For 9 crystals of space group P2_1/c, I calculated the minimum direct gaps with HSE06 as implemented in the unnamed code. The results are collected in the following table. Before these calculations, I relaxed all structures with PBEsol. Note on the mean atomic mass: it follows from the formula and does not depend on the calculations.

```
crystal  mean atomic mass (u)  minimum direct gap (eV)
ZrTiO4                  33.85                     3.75
HfTiO4                  48.39                     3.77
TiO2                    26.62                     3.87
GeO2                    34.88                     5.02
ZrO2                    41.07                     5.28
GeTe2O6                 47.09                     5.33
ZrHfO4                  55.62                     5.41
HfO2                    70.16                     5.77
CO2                     14.67                     8.56
```

In this table I see no clear relation between the minimum direct gap and the mean atomic mass. For the series TiO2 3.87 eV, ZrO2 5.28 eV, HfO2 5.77 eV, in which a single element moves down its group, I find a minimum direct gap that increases at each step. In this set, the minimum direct gap is largest for CO2 and smallest for ZrTiO4.